**Computed elastic constant C12 and elastic constant C33 for crystals of space group P4/mmm**

Listed below are the elastic constant C12 and elastic constant C33 of 11 crystals of space group P4/mmm, as calculated with MACE-MPA-0 in MACE. The column of mean atomic masses is given by the formula of each crystal rather than by the calculations.

| crystal | mean atomic mass (u) | C12 (GPa) | C33 (GPa) |
|---|---|---|---|
| VMoC2 | 42.7 | 295.0 | 670.58 |
| IrRu | 146.6 | 157.8 | 650.10 |
| CoNi2PtRu4 | 97.0 | 201.0 | 395.50 |
| Al2Ir | 82.1 | 71.9 | 388.99 |
| ZrHfPb2O6 | 78.0 | 134.9 | 307.32 |
| Ba2MoGeO6 | 53.9 | 94.2 | 241.52 |
| Mn5CdS | 59.9 | 89.1 | 159.28 |
| ZrZn4Sb2As2 | 82.9 | 36.0 | 113.38 |
| Ga6AgPd | 79.1 | 49.0 | 101.01 |
| Mn2NiHg3 | 128.4 | 81.8 | 94.00 |
| CaLi4Se2I2 | 53.3 | 14.4 | 27.77 |

Values of the elastic constant C33 range from 27.77 GPa for CaLi4Se2I2 to 670.58 GPa for VMoC2. Crystals with a higher elastic constant C12 tend to have a higher elastic constant C33 as well. Counter to the trend, Ba2MoGeO6 shows an elastic constant C33 of 241.52 GPa, which is lower than the 388.99 GPa found for Al2Ir, even though Ba2MoGeO6 has the higher elastic constant C12 (94.2 GPa against 71.9 GPa).